# Calculated outward shift of the neighbours and maximum shift of a host atom of point defects in crystals that contain copper

We calculate the outward shift of the neighbours and maximum shift of a host atom of 13 point defects in crystals that contain copper with PBEsol in GPAW, and the table below gives the results.

| crystal | crystal structure | defect | mean outward shift of neighbours (Å) | max. shift of a host atom (Å) |
|---|---|---|---|---|
| Al5CuWMo | P4/mmm | W-on-Al antisite (next to 8 Al and 4 W), cell of 32 atoms | 0.00 | 0.020 |
| Cu | fcc | Cu vacancy, cell of 26 atoms | −0.03 | 0.025 |
| Cu7Ir | P4/mmm | Cu vacancy (site 2 of 4), cell of 31 atoms | −0.02 | 0.026 |
| YCu5 | P6/mmm | Cu vacancy (8-fold site), cell of 35 atoms | −0.03 | 0.037 |
| Cu3N | ReO3 type | Cu vacancy, cell of 31 atoms | 0.01 | 0.063 |
| Hf2Cu | I4/mmm | Cu-on-Hf antisite, −1% biaxial strain in the (001) plane, cell of 27 atoms | −0.05 | 0.112 |
| CuSe2 | Pa-3 | Se-on-Cu antisite, cell of 24 atoms | 0.14 | 0.143 |
| TaCu3S4 | P-43m | Ta vacancy, cell of 31 atoms | −0.14 | 0.161 |
| Zn2GaCuSe4 | I-42m | Ga-on-Cu antisite, cell of 32 atoms | 0.21 | 0.212 |
| Cu2ZnSnS4 | I-4 | S-on-Sn antisite, cell of 32 atoms | −0.01 | 0.217 |
| AlCuSe2 | I-42d | Al-on-Se antisite, cell of 32 atoms | 0.10 | 0.308 |
| CuS | P6_3/mmc | S vacancy (5-fold site), cell of 35 atoms | −0.45 | 0.572 |
| KCu3O2 | R-3m | O vacancy, cell of 23 atoms | −0.25 | 0.652 |

The maximum shift of a host atom is largest for the O vacancy in KCu3O2, at 0.652 Å, and smallest for the W-on-Al antisite in Al5CuWMo, at 0.020 Å. In this table, maximum shift of a host atom and outward shift of the neighbours show no clear relation.